### A table of density and minimum direct gap for crystals that contain nitrogen

I calculated the density and minimum direct gap of 18 crystals that contain nitrogen with PBEsol. The program used was the unnamed code. The results are collected in the table. The mean atomic mass follows from the formula alone. No calculation was needed for it.

| crystal | mean atomic mass (u) | density (g/cm³) | minimum direct gap (eV) |
|---|---|---|---|
| Al3Ga2InN6 (Pm) | 35 | 5.0 | 1.817 |
| YAlInN3 (P3m1) | 45 | 6.4 | 1.909 |
| AlN (zinc blende) | 20 | 3.2 | 4.059 |
| MnSiN2 (Pna2_1) | 28 | 4.4 | 1.452 |
| Sc2Al2Ga2InN7 (Imm2) | 35 | 5.8 | 1.432 |
| Sc2AlN3 (C2/c) | 26 | 4.3 | 1.487 |
| ScGa2InN4 (P3m1) | 44 | 5.6 | 1.121 |
| Nb3Al3N8 (Pm) | 34 | 4.2 | 1.113 |
| Al2GaIn3N6 (Cm) | 46 | 5.9 | 0.645 |
| InAlN2 (R-3m) | 42 | 6.8 | 2.292 |
| TiCdN2 (P3m1) | 47 | 6.6 | 0.679 |
| Lu2Sc2Ga2InN7 (Imm2) | 57 | 8.2 | 0.998 |
| ZnSiN2 (R3m) | 30 | 4.8 | 0.718 |
| AlIn3N4 (Pm) | 53 | 6.3 | 0.365 |
| Sc4AlInN6 (Pm) | 34 | 5.1 | 0.829 |
| HfGe5N8 (R-3m) | 47 | 7.3 | 0.905 |
| ZrSi2N4 (P2_1/m) | 29 | 3.9 | 1.895 |
| AlGa3In2N6 (P3m1) | 46 | 6.1 | 0.466 |

The highest density in the table belongs to Lu2Sc2Ga2InN7 (8.2 g/cm³). The lowest density belongs to AlN (3.2 g/cm³). In most cases, a higher density goes with a higher mean atomic mass.

One exception can be seen when InAlN2 is compared with Al2GaIn3N6. InAlN2 has the higher density, 6.8 g/cm³ against 5.9 g/cm³. But its mean atomic mass is lower, 42 u against 46 u. Al2GaIn3N6 is less dense than InAlN2. This happens although the atoms of Al2GaIn3N6 are heavier. Its volume per atom of 13.1 Å³ is larger than the 10.4 Å³ of InAlN2. That volume difference is the whole explanation. Likewise, MnSiN2 and Nb3Al3N8 go against the tendency. The density is higher for MnSiN2 (4.4 g/cm³) than for Nb3Al3N8 (4.2 g/cm³). The mean atomic mass of MnSiN2 (28 u) is nevertheless lower than that of Nb3Al3N8 (34 u). Nb3Al3N8 has the heavier atoms of the two. Even so, it is the less dense crystal. Its volume per atom is 13.2 Å³, against 10.4 Å³ for MnSiN2. Since density is mass per volume, this difference in volume explains the result. A mean density of 4.4 g/cm³ is found for the 3 crystals that contain silicon. The remaining crystals give a mean of 5.8 g/cm³.